For 10 crystals that contain selenium, the density of states near the Fermi level and formation energy were calculated with LDA in GPAW 26.7.0 and are given below. The column for mean atomic mass is derived from the formula alone.

| crystal | structure | mean atomic mass (u) | DOS within 0.2 eV of the Fermi level (states/eV per atom) | formation energy (eV/atom) |
|---|---|---|---|---|
| Cd2SnTeSe2 | I4/mmm | 104.8 | 0.238 | -0.340 |
| HfTeSe | P3m1 | 128.4 | 0.249 | -1.075 |
| SrNbSeO2 | P4/mmm | 58.3 | 0.303 | -2.356 |
| TlCu2Se2 | I4/mmm | 97.9 | 0.434 | -0.218 |
| ReMoSe2S2 | P3m1 | 84.0 | 0.453 | -0.615 |
| HgSe | I4/mmm | 139.8 | 0.456 | -0.073 |
| YSe | rock salt | 83.9 | 0.478 | -1.924 |
| TiTeSe | P-6m2 | 84.8 | 0.627 | -0.800 |
| Ba2SbPSe6 | Fm-3m | 90.1 | 0.663 | -0.796 |
| YNbSe4 | P-6m2 | 82.9 | 1.117 | -0.930 |

A higher formation energy mostly goes with a higher mean atomic mass. Compare ReMoSe2S2 and HfTeSe: formation energy -0.615 eV/atom and -1.075 eV/atom, mean atomic mass 84.0 u and 128.4 u. Despite the higher formation energy, ReMoSe2S2 has the lower mean atomic mass.